Calculations with PBE+D3(BJ) in the unnamed plane-wave code supplied the density, band gap and volume per atom shown below for 12 crystals that contain calcium.

```
crystal,density (g/cm³),band gap (eV),volume per atom (Å³)
CaB6 (Pm-3m),2.50,0.1,9.97
CaC8 (P6/mmm),2.39,0.0,10.50
CaF2 (fluorite),3.17,7.3,13.64
CaC4O4 (I4_1/amd),2.05,3.8,13.67
CaO (rock salt),3.40,3.6,13.69
CaF4 (I4/mmm),2.63,0.0,14.64
CaF4 (Im-3m),2.50,0.0,15.44
CaF2 (CdI2 type),2.70,6.6,15.98
CaPt4S8 (P3m1),6.20,0.0,22.18
CaS (rock salt),2.68,2.3,22.35
CaS2 (R-3m),2.52,0.0,22.93
CaSe (rock salt),3.91,2.0,25.29
```

Within this set, knowing the density of a crystal says little about its band gap. For CaO 3.6 eV, CaS 2.3 eV, CaSe 2.0 eV, where one element moves down its group, the band gap diminishes throughout. Although the density of CaF2 (CdI2 type) (2.70 g/cm³) is close to that of CaS (2.68 g/cm³), the band gap is 6.6 eV for the one and 2.3 eV for the other.

With PBE+D3(BJ), calculated band gaps are generally smaller than those measured.